Elastic constant C44, band gap and Young's modulus of crystals of space group P-43m that contain sulfur, computed values

All elastic constant C44, band gap and Young's modulus values for the 19 crystals of space group P-43m that contain sulfur below were calculated in VASP at the PBEsol level.

| crystal | C44 (GPa) | band gap (eV) | Young's modulus (GPa) |
|---|---|---|---|
| Na3AsS4 | 1 | 2.724 | 8.2 |
| Na3NbS4 | 1 | 2.862 | 8.5 |
| Li3TaS4 | 3 | 3.171 | 16.5 |
| Cs4SnS4 | 6 | 2.324 | 18.4 |
| Rb4SnS4 | 7 | 2.034 | 20.8 |
| Rb4MoS4 | 7 | 0.238 | 21.5 |
| K4SnS4 | 8 | 1.896 | 23.7 |
| Na3CaYS4 | 12 | 2.977 | 32.2 |
| NbAg3S4 | 9 | 1.669 | 37.7 |
| Na2Cd3S4 | 14 | 1.347 | 38.9 |
| Hg4Se3S | 22 | 0.000 | 39.6 |
| Hg4SeS3 | 23 | 0.000 | 41.6 |
| Mg4Se3S | 23 | 2.611 | 42.8 |
| Mg3Ag2S4 | 19 | 1.091 | 46.5 |
| Cd3HgS4 | 25 | 0.584 | 46.5 |
| TaAu3S4 | 15 | 0.439 | 53.6 |
| Zn4Se3S | 41 | 1.387 | 77.6 |
| Zn3BeS4 | 54 | 2.774 | 104.5 |
| Be4SeS3 | 78 | 2.436 | 153.2 |

The elastic constant C44 decreases step by step along the series K4SnS4 8 GPa, Rb4SnS4 7 GPa, Cs4SnS4 6 GPa. The elastic constant C44 and the Young's modulus tend to rise together: where the elastic constant C44 is higher, the Young's modulus is mostly higher too. The tendency does not hold for every pair. Hg4SeS3 has the higher elastic constant C44 (23 GPa against 15 GPa for TaAu3S4), yet its Young's modulus of 41.6 GPa is lower than that of TaAu3S4, at 53.6 GPa. Among the 5 crystals that contain selenium, the elastic constant C44 averages 37 GPa, whereas the others give a mean of 13 GPa. Calculations with PBEsol usually give band gaps that are smaller than measured.